Table of band gap and bulk modulus for crystals of three elements

The following band gap and bulk modulus of 14 crystals of three elements were calculated with SIESTA 5.4.2 at the PBE+D3 level.

```
crystal,structure,band gap (eV),bulk modulus (GPa)
CsAgF2,P4/mmm,1.6,33.5
Ga2CdTe4,I-4,1.1,28.4
Zn3CdSe4,P3m1,1.0,62.7
Li4AsH,I4_1/a,0.8,32.4
Cd2SeS,R3m,0.8,57.0
AlIn2N3,I-4m2,0.5,142.1
CdHgS2,P-4m2,0.4,69.2
Zn3CdO4,P3m1,0.3,114.2
Mg2PCl,R3m,0.3,33.1
GaInSe2,R3m,0.2,30.2
AlGa3Sb4,P-43m,0.2,51.5
In4SbAs3,P-43m,0.0,49.3
In4As3P,P-43m,0.0,55.8
In4PN3,P-43m,0.0,96.4
```

In this set, bulk moduli and band gaps vary without any clear connection. A close bulk modulus, 33.5 GPa against 33.1 GPa, does not give CsAgF2 and Mg2PCl a close band gap, which is 1.6 eV against 0.3 eV. For the 5 crystals that contain indium, the mean band gap comes to 0.1 eV, while the other crystals give 0.7 eV.